# Worked example: density and volume per atom for crystals of space group F-43m that contain mercury

This exercise uses calculated data for 8 crystals of space group F-43m that contain mercury. The table gives density and volume per atom, obtained with PBE in VASP. Note on the mass column: it comes from the formula alone, not from the calculations. Measured volumes are usually slightly smaller than those from PBE. So the calculated densities are slightly too low.

| crystal | mean atomic mass (u) | density (g/cm³) | volume per atom (Å³) |
|---|---|---|---|
| HoHgBr4 | 114.2 | 6.14 | 30.9 |
| Ti2Hg | 98.8 | 7.64 | 21.5 |
| HoHgF4 | 73.6 | 9.17 | 13.3 |
| Hg2S | 144.4 | 5.88 | 40.8 |
| HgPbH4 | 68.6 | 8.68 | 13.1 |
| BaHgI4 | 140.9 | 5.35 | 43.8 |
| Hg2H | 134.1 | 6.90 | 32.3 |
| Na2HgH4 | 35.8 | 4.55 | 13.1 |

A tendency appears when we sort by the mean atomic mass. As the mean atomic mass becomes higher, the volume per atom mostly becomes larger. Hg2S and BaHgI4 run against this tendency. Although Hg2S has the higher mean atomic mass (144.4 u, compared with 140.9 u for BaHgI4), its volume per atom of 40.8 Å³ is smaller than the 43.8 Å³ of BaHgI4.